This table holds the change in volume per atom and distance to the site's neighbours for 9 point defects in crystals that contain barium. None of it is measured: the numbers were computed with r2SCAN, using the unnamed code.

```
crystal    crystal structure                      defect  change in volume (%)  mean distance to neighbours (Å)
BaWO4                 I4_1/a  Cs-doped, cell of 24 atoms                  4.19                            2.954
BaPtSi3                 I4mm  Ag-doped, cell of 25 atoms                  1.48                            2.647
Ba2CuO3                 Immm                     16.7% N                  0.90                            1.854
Ba2TiRuO6             P4/mmm  Cs-doped, cell of 30 atoms                  0.56                            2.896
Ba2NbGaO6             P4/mmm   F-doped, cell of 40 atoms                  0.35                            2.227
BaSn3S4                   Pm  In-doped, cell of 32 atoms                 −0.41                            2.614
BaB6                   Pm-3m  Ca-doped, cell of 56 atoms                 −1.06                            3.115
BaTiO3                   R3m   Y-doped, cell of 35 atoms                 −3.09                            2.752
BaMoO4                I4_1/a  Na-doped, cell of 24 atoms                 −3.12                            2.705
```

Of all the entries, Cs-doped BaWO4 has the largest change in volume per atom, at 4.19 %, and Na-doped BaMoO4 has the smallest, at −3.12 %. Do not look for a trend between the change in volume per atom and the distance to the site's neighbours here, because the table does not show one.